Calculations with PBEsol in GPAW 26.7.0 gave the density, effective electron mass and mean nearest-neighbour distance of 18 crystals of space group R3. The table below shows the results.

| crystal | density (g/cm³) | electron mass (mₑ) | mean nearest-neighbour distance (Å) |
|---|---|---|---|
| Os4Si3Ge | 13.961 | 1.700 | 2.394 |
| TiRuBi2O6 | 9.288 | 0.270 | 2.058 |
| Hf3Ge3N8 | 7.706 | 0.310 | 1.902 |
| Zn2GePbO6 | 7.698 | 0.158 | 1.961 |
| Fe2SnPbO6 | 7.480 | 1.018 | 2.015 |
| Ag6AsPO6 | 7.427 | 0.960 | 1.944 |
| Al2SnPbO6 | 7.224 | 0.545 | 1.973 |
| ScAlGaBiO6 | 6.771 | 0.737 | 1.993 |
| Cd2SiGeO6 | 6.436 | 0.236 | 1.899 |
| Al3BiO6 | 6.364 | 0.607 | 1.931 |
| ZnCdSi2O6 | 5.598 | 0.312 | 1.846 |
| Ag6AsPS6 | 5.515 | 0.451 | 2.313 |
| Ti2MnSnO6 | 5.352 | 2.305 | 1.962 |
| Mg2TiGeO6 | 4.381 | 1.353 | 1.910 |
| ZrSi5Ge2C4 | 4.206 | 0.631 | 2.005 |
| Al2Se3 | 3.970 | 0.175 | 2.356 |
| Al5GaN6 | 3.713 | 0.282 | 1.901 |
| Sc2AlN3 | 3.623 | 0.549 | 2.018 |

No clear link between the effective electron mass and the mean nearest-neighbour distance appears in these data.